## Results for crystals that contain nitrogen (effective electron mass and band gap)

The table lists 12 crystals that contain nitrogen with their effective electron mass and band gap. Every value comes from my PBE+D3(BJ) calculations in GPAW 26.7.0.

```
crystal,structure,electron mass (mₑ),band gap (eV)
GaN,zinc blende,0.138,1.55
GaN,wurtzite,0.151,1.72
Mg2ZnSi3N6,Cm,0.267,1.30
MgSiN2,P3m1,0.280,1.61
BN,zinc blende,0.385,4.48
ZrTi3N4Cl4,Cmm2,0.434,0.83
HfTi3N4Cl4,Cmm2,0.436,0.82
InB7N8,Amm2,0.637,0.35
ScB5N6,P-62m,0.652,2.38
ZrSnN2Cl2,C2/m,0.674,1.31
ZrHfN2Cl2,C2/m,0.908,1.96
AsPN2F4,Cm,0.939,3.73
```

I get the largest effective electron mass for AsPN2F4 (0.939 mₑ) and the smallest effective electron mass for GaN (zinc blende) (0.138 mₑ). Effective electron mass and band gap don't seem to be connected here in any obvious way.